# Results for crystals of space group P3m1 that contain selenium: density, lattice parameter a and maximum atomic spin moment

The following 6 crystals of space group P3m1 that contain selenium are shown with density, lattice parameter a and maximum atomic spin moment. The calculations used PBEsol and were run in GPAW.

\begin{tabular}{lrrr}
\hline
crystal & density (g/cm³) & a (Å) & max. spin moment of an atom (μB) \\
\hline
Mn2TeSe & 4.8 & 4.2550 & 4.229 \\
MnCdSe2 & 5.1 & 4.2175 & 4.199 \\
FePb2TeSe2 & 8.3 & 4.1024 & 3.055 \\
Cr2SeS & 4.1 & 3.9611 & 3.381 \\
CrPb2TeSe2 & 8.2 & 3.8865 & 2.892 \\
CrFeTeSe & 7.7 & 3.8522 & 2.829 \\
\hline
\end{tabular}

The lattice parameter a ranges from 3.8522 Å for CrFeTeSe to 4.2550 Å for Mn2TeSe. A larger lattice parameter a goes with a larger maximum atomic spin moment in most cases here. FePb2TeSe2 and Cr2SeS go against this. The lattice parameter a of FePb2TeSe2 is larger, 4.1024 Å against 3.9611 Å. Yet its maximum atomic spin moment is smaller, 3.055 μB against 3.381 μB. Of these crystals, 3 contain chromium. Their mean lattice parameter a is 3.8999 Å, against 4.1916 Å for the others.